Calculations with PBEsol in VASP 6.6.1 gave the effective electron mass, formation energy and effective hole mass of 13 crystals of four elements, which are collected in the table below.

| crystal | structure | electron mass (mₑ) | formation energy (eV/atom) | hole mass (mₑ) |
|---|---|---|---|---|
| Li2SnPbI6 | P4/mmm | 0.093 | −0.676 | 0.05 |
| Al6BiSbAs4 | C222 | 0.100 | −0.254 | 0.17 |
| Ba2CdHgTe4 | Pmn2_1 | 0.182 | −0.979 | 0.30 |
| Ba4BiPS | I4mm | 0.259 | −1.122 | 0.58 |
| Al6Sb3As2P | Pmm2 | 0.294 | −0.258 | 0.28 |
| Y2Sc2InN5 | P1 | 0.344 | −1.509 | 0.87 |
| Al2GaB2P5 | R3m | 0.368 | −0.221 | 0.32 |
| ScAlGa2N4 | R3m | 0.382 | −0.924 | 0.68 |
| Zr2HfSiO8 | Pmm2 | 0.400 | −3.094 | 1.33 |
| LuCuIN | P3m1 | 0.478 | −0.916 | 0.51 |
| BaNa2SiS4 | I-42m | 0.480 | −1.340 | 1.23 |
| TiGe4SnO12 | C2 | 0.485 | −1.938 | 2.46 |
| CaLa3As3S | P-6m2 | 0.591 | −1.312 | 0.32 |

The formation energy and the effective hole mass generally moved in opposite directions: a higher formation energy mostly went with a smaller effective hole mass. Compared with Li2SnPbI6, Al2GaB2P5 had a higher formation energy, −0.221 eV/atom against −0.676 eV/atom, and yet a larger effective hole mass, 0.32 mₑ against 0.05 mₑ, contrary to the tendency.

The formation energy ranged from −3.094 eV/atom for Zr2HfSiO8 to −0.221 eV/atom for Al2GaB2P5. For the 4 crystals in the table that contain aluminium, the formation energy averaged −0.414 eV/atom. The remaining crystals averaged −1.432 eV/atom. Not all of these crystals were necessarily accessible in practice. The calculations did not address this, and some structures were purely hypothetical.